# Crystals that contain oxygen: minimum direct gaps

This table gives calculated values of the minimum direct gaps for 9 crystals that contain oxygen, obtained with r2SCAN+rVV10 in VASP. All calculations used structures previously relaxed with rev-vdW-DF2. The mean atomic mass is not a calculated result. It follows directly from the chemical formula.

| crystal | minimum direct gap (eV) | mean atomic mass (u) |
|---|---|---|
| SnO (P4/nmm) | 2.2 | 67.35 |
| ZnSnO2 (Pm) | 1.6 | 54.02 |
| VInPb2O6 (Pmm2) | 1.5 | 67.62 |
| NbPb2SbO6 (Pmm2) | 1.3 | 72.51 |
| SnO (Cmc2_1) | 1.9 | 67.35 |
| V2PbO6 (C2/m) | 2.3 | 45.01 |
| Zn2Ge3Sn3O8 (P4mm) | 1.2 | 52.05 |
| PbSeO3 (P2_1/m) | 3.3 | 66.83 |
| WMoO6 (Amm2) | 1.2 | 46.97 |

With mean atomic masses of 67.35 u and 66.83 u, SnO (Cmc2_1) and PbSeO3 are almost equal in mean atomic mass. Their minimum direct gaps, 1.9 eV and 3.3 eV, are not. In this set of crystals, mean atomic mass and minimum direct gap appear to be unrelated.